**Computed surface energy, band gap and mean nearest-neighbour distance of films with (001) faces that contain oxygen**

Listed below are 15 films with (001) faces that contain oxygen. For each, the surface energy, band gap and mean nearest-neighbour distance were obtained by calculation with LDA in VASP 6.6.1.

```
crystal       crystal structure    film  surface energy (J/m²)  band gap (eV)  mean nearest-neighbour distance (Å)
Na4Br2O(001)             I4/mmm   7.3 Å                  0.220          2.202                               2.4587
AgTcO4(001)              I4_1/a  11.1 Å                  0.387          1.030                               1.8310
Ba2IrO4(001)             I4/mmm   6.5 Å                  0.589          0.000                               2.2140
MgCuO2(001)            I4_1/amd   6.8 Å                  0.612          0.000                               2.0012
Sr2CuO4(001)             I4/mmm  18.1 Å                  0.696          0.000                               2.0584
CdO(001)              rock salt  20.9 Å                  0.817          0.000                               2.3253
CoNi2O3(001)               Immm   4.5 Å                  0.893          0.000                               1.9256
ZnSnO3(001)                C2/m   5.8 Å                  0.902          2.012                               1.9167
MgO(001)              rock salt   4.2 Å                  1.167          3.478                               2.0815
TiO2(001)              I4_1/amd  14.2 Å                  1.359          1.363                               1.9150
ScTaO4(001)                P2/c   5.1 Å                  1.562          2.801                               1.8895
ZrHfO4(001)              P2_1/c   5.3 Å                  1.582          3.501                               1.9525
VO2(001)               P4_2/mnm   6.8 Å                  1.667          0.000                               1.8171
MoO2(001)              P4_2/mnm   6.7 Å                  1.919          0.000                               1.9075
TaNO(001)                P2_1/c   7.6 Å                  2.126          1.749                               1.9480
```

For the crystals in the table, the surface energy does not follow the band gap in any evident way.